Formation energies across crystals that contain titanium

For 10 crystals that contain titanium, the formation energies given below were calculated at the PBEsol level using GPAW. The values of mean atomic mass derive from the composition, not from the calculations.

```
crystal            mean atomic mass (u)  formation energy (eV/atom)
Ti2TaCu3 (P3m1)                      78                       0.155
Hf3TiMo8 (P-4m2)                    113                      -0.121
TiTaSi2 (Immm)                       71                      -0.474
TiWC (P3m1)                          81                      -0.513
HfTiNbVSi8 (Amm2)                    50                      -0.524
Hf3TiAl2C2 (P3m1)                    83                      -0.712
TiCoSi (Pnma)                        45                      -0.879
Ti4FeS8 (F-43m)                      39                      -1.247
TiGe3O8 (Cmmm)                       33                      -2.069
Ti2O3 (R-3c)                         29                      -2.986
```

A higher mean atomic mass is, for the most part, accompanied by a higher formation energy. Hf3TiAl2C2 and TiTaSi2 run against this tendency. The mean atomic mass of Hf3TiAl2C2 is higher (83 u against 71 u), yet its formation energy is lower (-0.712 eV/atom against -0.474 eV/atom).